This table holds calculated formation energy and volume per atom for 10 crystals that contain iodine. The method is SevenNet-l3i5+D3(BJ), and the program is SevenNet. The column with the mean atomic mass needs no calculation. The formula fixes it.

| crystal | structure | mean atomic mass (u) | formation energy (eV/atom) | volume per atom (Å³) |
|---|---|---|---|---|
| LaI3 | R-3 | 129.9 | −1.826 | 44.7 |
| Cs2SnI3Cl3 | R3m | 96.8 | −1.443 | 38.4 |
| ZnPb2I6 | P3m1 | 137.9 | −0.842 | 37.5 |
| Bi2TeI | R-3m | 168.1 | −0.363 | 36.7 |
| CdI2 | CdI2 type | 122.1 | −0.863 | 35.4 |
| Bi2PICl2 | Pmn2_1 | 107.8 | −0.624 | 30.7 |
| Mg2AsI | R3m | 62.6 | −0.740 | 29.6 |
| NaYI2F2 | R3m | 67.3 | −2.529 | 25.4 |
| Ba2SrPbI2Cl2F4 | Pm | 80.8 | −2.890 | 25.2 |
| RbNaI2O8 | R-3m | 40.9 | −0.784 | 17.5 |

Crystals with a larger volume per atom mostly have a higher mean atomic mass too. Compare LaI3 and Bi2TeI. The volume per atom of LaI3 is larger, 44.7 Å³ against 36.7 Å³, but its mean atomic mass is lower: 129.9 u against 168.1 u. The volume per atom ranges from 17.5 Å³ for RbNaI2O8 up to 44.7 Å³ for LaI3.